This brief covers 8 crystals of space group I4/mmm. Their minimum optical phonon frequency, density and maximum zone-centre phonon frequency without LO shift were calculated with PET-OMat-S, run in UPET.

| crystal | min. optical phonon at Γ (cm⁻¹) | density (g/cm³) | max. phonon at Γ, no LO shift (cm⁻¹) |
|---|---|---|---|
| AlAu2 | 76.3 | 13.927 | 182.2 |
| Nb2V | 154.0 | 7.826 | 193.8 |
| Ga2In3 | 33.3 | 6.570 | 115.0 |
| V8Cr | 146.0 | 6.420 | 244.1 |
| Sb2TeS2 | −72.6 | 5.580 | 267.1 |
| Ba2CuI2Cl4 | −27.7 | 3.853 | 300.2 |
| Sr2CuI2Cl4 | −56.1 | 3.404 | 258.2 |
| Ca2CuI2Cl4 | −68.6 | 3.027 | 256.7 |

On the whole, the density rises with the minimum optical phonon frequency. Sr2CuI2Cl4 and Sb2TeS2 run against this: Sr2CuI2Cl4 has the higher minimum optical phonon frequency (−56.1 cm⁻¹ against −72.6 cm⁻¹), yet its density is lower, 3.404 g/cm³ against 5.580 g/cm³. Of the entries, 3 contain chlorine. Their mean minimum optical phonon frequency is −50.8 cm⁻¹, compared with 67.4 cm⁻¹ for the others.

In the table of phonon frequencies, a negative value stands for an imaginary frequency. Any such value means the structure is unstable as given.